# Crystals of four elements: calculated formation energy and volume per atom

Using VASP 6.6.1 with LDA, I calculated the formation energy and volume per atom of 15 crystals of four elements, as listed below.

\begin{tabular}{lrr}
\hline
crystal & formation energy (eV/atom) & volume per atom (Å³) \\
\hline
ScTaPb2O6 (P4/mmm) & -2.68 & 13.011 \\
Cd4HgSeS4 (I-4m2) & -0.56 & 24.836 \\
Ga2InSb2As (I-4m2) & -0.12 & 27.688 \\
Ba2LaTi3O9 (P-3m1) & -3.61 & 12.097 \\
Ba2ZrHfO6 (P4/mmm) & -3.75 & 14.219 \\
MnAlBi2O6 (P4/mmm) & -2.02 & 10.575 \\
BaCaRu2O6 (I-42m) & -2.18 & 11.645 \\
Hf2TiNbO8 (Cmm2) & -3.54 & 11.471 \\
RuPbAsP (P3m1) & 0.13 & 22.634 \\
SrNbSbS6 (P312) & -0.91 & 24.135 \\
Sr2NbGaO6 (P4/mmm) & -3.10 & 12.068 \\
Hg2GeSnAs4 (I-4) & 0.02 & 26.139 \\
In2Au2PdSb (P-4m2) & -0.10 & 21.627 \\
PdPtIrSi3 (P4mm) & -0.31 & 13.585 \\
Al2Ni4BiSb (Pm) & -0.29 & 14.433 \\
\hline
\end{tabular}

- Crystals with a larger volume per atom mostly had a higher formation energy as well.
- This did not hold for Ba2ZrHfO6 compared with MnAlBi2O6. With a larger volume per atom of 14.219 Å³ against 10.575 Å³, Ba2ZrHfO6 still had a lower formation energy, -3.75 eV/atom against -2.02 eV/atom.
- A close pair in volume per atom was Ba2ZrHfO6 and Al2Ni4BiSb, at 14.219 Å³ and 14.433 Å³. Their formation energy was not close at all: -3.75 eV/atom and -0.29 eV/atom.